Here we look at 9 crystals that contain zinc. For each one, the table gives the elastic constant C12, shear modulus and elastic constant C13, calculated with rigid-ion Morse using LAMMPS.

| crystal | structure | C12 (GPa) | shear modulus (GPa) | C13 (GPa) |
|---|---|---|---|---|
| Mg2Zn2GeSn3O12 | R3 | 125 | 67.64 | 83 |
| MgZn3O4 | P4/mmm | 98 | 109.97 | 118 |
| MnZn5O6 | P3m1 | 126 | 33.98 | 111 |
| MgZn5O6 | R3 | 136 | 37.43 | 118 |
| ZnSiO3 | R-3 | 166 | 80.98 | 84 |
| MgZn4O5 | R3m | 118 | 36.23 | 100 |
| ScZnAlO4 | R3m | 162 | 72.03 | 151 |
| Mg4Zn3NiO8 | P3m1 | 127 | 33.25 | 111 |
| Zn5CoO6 | P3m1 | 135 | 37.85 | 117 |

The crystal with the highest elastic constant C12 is ZnSiO3 (166 GPa), and the one with the lowest elastic constant C12 is MgZn3O4 (98 GPa). In this table, the elastic constant C13 and the elastic constant C12 do not seem to be related in any clear way.